### Data brief on crystals of space group Immm: formation energy, density of states near the Fermi level, maximum atomic spin moment and degree of spin polarisation near the Fermi level

The table holds calculated formation energy, density of states near the Fermi level, maximum atomic spin moment and degree of spin polarisation near the Fermi level for 8 crystals of space group Immm. All runs used PBEsol in Quantum ESPRESSO.

```
crystal     formation energy (eV/atom)  DOS within 0.2 eV of the Fermi level (states/eV per atom)  max. spin moment of an atom (μB)  degree of spin polarisation (%)
Co2NiCu2                          0.10                                                      0.934                              1.65                             61.2
Mn3Al4                           −0.05                                                      0.715                              2.44                             38.1
Mn3Ga4                            0.01                                                      0.694                              2.83                             24.8
Mn3B4                            −0.45                                                      0.625                              1.55                             18.1
Sr3Fe2O5                         −2.20                                                      0.489                              2.16                             70.0
Nb2CrCN2                         −0.78                                                      0.488                              1.82                              9.1
Ti4CrN5                          −1.68                                                      0.420                              1.83                              1.1
Zr2Ti2CrN5                       −1.61                                                      0.392                              2.24                              5.5
```

Sr3Fe2O5 has the highest degree of spin polarisation near the Fermi level here (70.0 %), while Ti4CrN5 has the lowest (1.1 %). The degree of spin polarisation near the Fermi level and the density of states near the Fermi level tend to rise together in this table. Sr3Fe2O5 and Mn3Al4 do not fit the tendency. With 70.0 % against 38.1 %, Sr3Fe2O5 has the higher degree of spin polarisation near the Fermi level, while its density of states near the Fermi level of 0.489 states/eV per atom is lower than the 0.715 states/eV per atom of Mn3Al4. The series Mn3B4 18.1 %, Mn3Al4 38.1 %, Mn3Ga4 24.8 % varies a single element down its group. The degree of spin polarisation near the Fermi level shows no steady trend. Mean degree of spin polarisation near the Fermi level: 5.2 % for the 3 crystals that contain chromium, 42.4 % for all others.